**Effective electron mass and effective hole mass of crystals that contain oxygen**

Using SIESTA with RPBE, the effective electron mass and effective hole mass were calculated for 17 crystals that contain oxygen. The table below shows what came out. Before these calculations, the crystal structures had been relaxed with PBE.

```json
[
  {"crystal": "LiTa2AgO6 (Cmmm)", "electron mass (mₑ)": 0.43, "hole mass (mₑ)": 0.93},
  {"crystal": "Ba2TiPbO6 (P4/mmm)", "electron mass (mₑ)": 0.27, "hole mass (mₑ)": 1.32},
  {"crystal": "ScInO3 (C2/m)", "electron mass (mₑ)": 0.43, "hole mass (mₑ)": 2.77},
  {"crystal": "W3MoO12 (P4)", "electron mass (mₑ)": 0.23, "hole mass (mₑ)": 2.33},
  {"crystal": "Mg5HgO6 (P2/m)", "electron mass (mₑ)": 0.30, "hole mass (mₑ)": 1.16},
  {"crystal": "Li4SnS3O (Cmc2_1)", "electron mass (mₑ)": 0.55, "hole mass (mₑ)": 0.99},
  {"crystal": "Ba2ZrTiO6 (P4/mmm)", "electron mass (mₑ)": 0.63, "hole mass (mₑ)": 1.31},
  {"crystal": "YTaO4 (P2_1)", "electron mass (mₑ)": 1.55, "hole mass (mₑ)": 1.84},
  {"crystal": "ZrO2 (fluorite)", "electron mass (mₑ)": 0.81, "hole mass (mₑ)": 0.71},
  {"crystal": "ZrHfPb2O6 (P4mm)", "electron mass (mₑ)": 0.33, "hole mass (mₑ)": 0.65},
  {"crystal": "LuYAl2O6 (P-3m1)", "electron mass (mₑ)": 0.39, "hole mass (mₑ)": 1.22},
  {"crystal": "Ba2HfTiO6 (P4/mmm)", "electron mass (mₑ)": 0.67, "hole mass (mₑ)": 1.29},
  {"crystal": "Li4TiS3O (Cmc2_1)", "electron mass (mₑ)": 2.95, "hole mass (mₑ)": 1.08},
  {"crystal": "SrSn2PbO6 (I-42m)", "electron mass (mₑ)": 0.45, "hole mass (mₑ)": 1.56},
  {"crystal": "Ba2TiSnO6 (P4/mmm)", "electron mass (mₑ)": 0.38, "hole mass (mₑ)": 1.15},
  {"crystal": "ZrSnPb2O6 (P4mm)", "electron mass (mₑ)": 0.43, "hole mass (mₑ)": 1.26},
  {"crystal": "Mg5CdO6 (P2/m)", "electron mass (mₑ)": 0.31, "hole mass (mₑ)": 1.17}
]
```

The effective hole mass spans a range from 0.65 mₑ for ZrHfPb2O6 up to 2.77 mₑ for ScInO3. These are the smallest and largest values in the table. In this table, the effective electron mass and the effective hole mass do not seem to be related in any clear way.